Here are 8 crystals that contain tungsten. We calculated their density of states near the Fermi level and Fermi velocity with SCAN, using VASP. The geometries here were relaxed with PBEsol first. These calculations used them as they were. The mean atomic mass is just the formula, worked out. No calculation needed.

```
crystal	DOS within 0.2 eV of the Fermi level (states/eV per atom)	mean Fermi velocity (×10⁵ m/s)	mean atomic mass (u)
HfWN2 (P-6m2)	0.263	2.8	97.59
TaWN2 (P3m1)	0.719	2.9	98.20
WGe2 (I4/mmm)	0.214	4.7	109.70
ZnAlW2 (P4/mmm)	0.613	5.6	115.01
WMoN2 (Pmm2)	0.496	5.8	76.95
WMoC2 (R-3m)	0.546	6.5	75.95
WMoN2 (P-6m2)	0.511	6.6	76.95
WMo3 (P2/m)	0.508	7.9	117.92
```

What about the density of states near the Fermi level and the Fermi velocity? In this table I don't see a clear link between them. The density of states near the Fermi level runs from 0.214 states/eV per atom for WGe2 up to 0.719 states/eV per atom for TaWN2.